The following table gives Fermi velocity and density of states near the Fermi level for 8 elemental crystals, as calculated by GPAW at the SCAN level. All structures had been relaxed beforehand using r2SCAN.

```
crystal  structure  mean Fermi velocity (×10⁵ m/s)  DOS within 0.2 eV of the Fermi level (states/eV per atom)
Si        I4_1/amd                          13.199                                                        0.3
Cu             hcp                           9.979                                                        0.3
V              bcc                           4.047                                                        1.7
V              fcc                           3.589                                                        1.5
Pd             fcc                           2.959                                                        2.0
Sc             fcc                           2.778                                                        1.9
Al        I4_1/amd                          14.439                                                        0.5
Ir             fcc                           8.405                                                        0.8
```

Fermi velocity ranges from 2.778 ×10⁵ m/s for Sc to 14.439 ×10⁵ m/s for Al. A higher density of states near the Fermi level mostly goes with a lower Fermi velocity. The tendency does not hold for Al compared with Cu. Although Al has the higher density of states near the Fermi level (0.5 states/eV per atom, against 0.3 states/eV per atom for Cu), its Fermi velocity of 14.439 ×10⁵ m/s is higher than the 9.979 ×10⁵ m/s of Cu.